For 9 sulfur-doped crystals, the gap between filled and empty levels and distance to the site's neighbours given below were calculated with PBEsol in the unnamed code.

```
crystal    crystal structure                     defect  gap between filled and empty levels (eV)  mean distance to neighbours (Å)
In3P2N                  P3m1  S-doped, cell of 24 atoms                                       0.0                           2.6696
In3As2P                 Pmm2  S-doped, cell of 24 atoms                                       0.0                           2.6458
CdAs2                 I4_122  S-doped, cell of 24 atoms                                       0.0                           2.5635
InN                rock salt  S-doped, cell of 32 atoms                                       0.0                           2.5196
Mg2BiAsO6               Cmcm  S-doped, cell of 40 atoms                                       2.6                           2.4896
Ba2LaNbO6               C2/m  S-doped, cell of 40 atoms                                       2.8                           2.4777
TaBiO4                   P-1  S-doped, cell of 24 atoms                                       2.3                           2.4342
MgF2                  rutile  S-doped, cell of 24 atoms                                       0.8                           2.3595
Sr2NbAlO6              Fm-3m  S-doped, cell of 40 atoms                                       2.5                           2.2294
```

Crystals with a larger distance to the site's neighbours tend to have a smaller gap between filled and empty levels. S-doped Mg2BiAsO6 is an exception: its distance to the site's neighbours is larger than that of S-doped MgF2 (2.4896 Å against 2.3595 Å), yet its gap between filled and empty levels is larger (2.6 eV against 0.8 eV). The smallest distance to the site's neighbours, 2.2294 Å, belongs to S-doped Sr2NbAlO6, and the largest, 2.6696 Å, to S-doped In3P2N.